This table gives the ionisation energy, minimum direct gap and electron affinity of 8 single layers. The figures were calculated, using HSE06+D3(BJ) within VASP 6.6.1. The geometries used here come from an earlier relaxation with PBE+D3(BJ).

| crystal | ionisation energy (eV) | minimum direct gap (eV) | electron affinity (eV) |
|---|---|---|---|
| SnS2 | 7.348 | 2.7 | 4.91 |
| MgI2 | 7.028 | 5.1 | 2.43 |
| InS | 6.953 | 2.9 | 4.12 |
| InSe | 6.514 | 2.5 | 4.02 |
| GaSe | 6.345 | 3.1 | 3.39 |
| InTe | 5.881 | 2.4 | 3.53 |
| Bi2Te3 | 5.742 | 1.8 | 4.23 |
| PbO | 5.431 | 3.8 | 1.73 |

The electron affinity ranges from 1.73 eV for PbO up to 4.91 eV for SnS2. There is a tendency, rather than a strict rule, for a larger electron affinity to accompany a smaller minimum direct gap. Compare SnS2 with InTe. The electron affinity is 4.91 eV for SnS2 and 3.53 eV for InTe, so SnS2 has the larger electron affinity, but its minimum direct gap is larger: 2.7 eV against 2.4 eV.